### Calculated band gaps of crystals that contain oxygen

We calculated the band gaps of 13 crystals that contain oxygen with PBE in CP2K and give the results in the table. Mean atomic masses are given for comparison. They follow from the formula and are not an output of the calculations.

| crystal | structure | mean atomic mass (u) | band gap (eV) |
|---|---|---|---|
| Li2CuO2 | Immm | 21.9 | 1.3 |
| Na4SeO5 | P-1 | 25.1 | 1.2 |
| TiVO4 | Cmmm | 27.1 | 0.0 |
| TiSi2SnO8 | Imm2 | 29.2 | 1.8 |
| MnFeAs2O6 | Cm | 35.7 | 0.0 |
| CaMoO3 | cubic perovskite | 36.8 | 0.0 |
| Sr3Zr2SnO9 | P4/mmm | 47.2 | 2.4 |
| Ba2CoMoO6 | Fm-3m | 52.6 | 0.0 |
| TaNbAg2O6 | Cm | 58.6 | 1.7 |
| La2LuScO6 | Pm | 59.4 | 3.7 |
| Ba2CdWO6 | Fm-3m | 66.7 | 3.2 |
| Rb3BrO | Pm-3m | 70.5 | 0.3 |
| IrO2 | rutile | 74.7 | 0.0 |

The mean atomic masses do not follow the band gaps in any clear way in these data. With PBE, calculated band gaps tend to come out smaller than measured values.